Single layers: mean nearest-neighbour distance and energy above the bulk

Mean nearest-neighbour distance and energy above the bulk, calculated with SevenNet-l3i5+D3(BJ) in SevenNet 0.13.0, for 17 single layers. Values are below.

```
crystal	mean nearest-neighbour distance (Å)	energy above the bulk (J/m²)
GeSnBi4Te8	3.02	0.5
Bi2Sb2Te5S	2.96	0.4
Bi2Sb2Se3S3	2.79	0.4
InBiPCl	2.77	0.6
LiBiCl4	2.63	0.2
Sn2SeS3	2.60	0.3
WMoTeSe3	2.57	0.6
Al2TeSe	2.56	0.2
PtSnSe2S2	2.49	0.5
Re3Se4Cl	2.49	0.4
Hf2TiS6	2.48	0.4
GaIn3S4	2.46	0.3
Ga2SeS	2.41	0.3
ZrHfN2Cl2	2.33	0.3
ZrHf3N4Cl4	2.32	0.3
InCuP2Se6	2.32	0.4
SiGe2P3	2.31	0.5
```

Mean nearest-neighbour distance runs from 2.31 Å for SiGe2P3 up to 3.02 Å for GeSnBi4Te8. In this table, energy above the bulk does not track mean nearest-neighbour distance in any visible way. Mean nearest-neighbour distance is almost equal for Bi2Sb2Se3S3 and InBiPCl, at 2.79 Å and 2.77 Å. But energy above the bulk is 0.4 J/m² for Bi2Sb2Se3S3 and 0.6 J/m² for InBiPCl.